**Volume per atom, bulk modulus and Young's modulus in a set of crystals of space group Pc**

The volume per atom, bulk modulus and Young's modulus tabulated here were calculated for 12 crystals of space group Pc. The calculations used MACE-MPA-0 and were run in MACE.

```
crystal     volume per atom (Å³)  bulk modulus (GPa)  Young's modulus (GPa)
HfVSe4                    21.394                  43                  56.60
MnFeCoNi2                 11.393                 155                 216.82
PdPtSiGe                  15.773                 143                 135.84
Mg2GeSnN4                 13.304                 132                 163.69
HfVO4                     10.990                 191                 178.03
Cd2SiSnN4                 14.109                 133                 142.67
ZnCdSiGeO6                 9.672                 206                 267.62
TaSbP4O10                 15.272                  44                  53.62
HfWO4                     11.736                 186                 173.67
HfVS4                     17.994                  49                  67.83
Ga2Cu2Te3S                25.946                  49                  58.22
In4As3P                   28.846                  57                  60.09
```

The Young's modulus ranges from 53.62 GPa for TaSbP4O10 up to 267.62 GPa for ZnCdSiGeO6. Crystals with a higher bulk modulus tend, on the whole, to have a higher Young's modulus as well. PdPtSiGe and Mg2GeSnN4 illustrate an exception: the bulk modulus of PdPtSiGe (143 GPa) is higher than that of Mg2GeSnN4 (132 GPa), but the Young's modulus of PdPtSiGe (135.84 GPa) is lower than that of Mg2GeSnN4 (163.69 GPa). If the table is divided according to whether the crystals contain germanium, the 3 that do have a mean Young's modulus of 189.05 GPa and the rest 111.95 GPa. Moving down the group within the series HfVO4 178.03 GPa, HfVS4 67.83 GPa, HfVSe4 56.60 GPa, the Young's modulus goes down each time.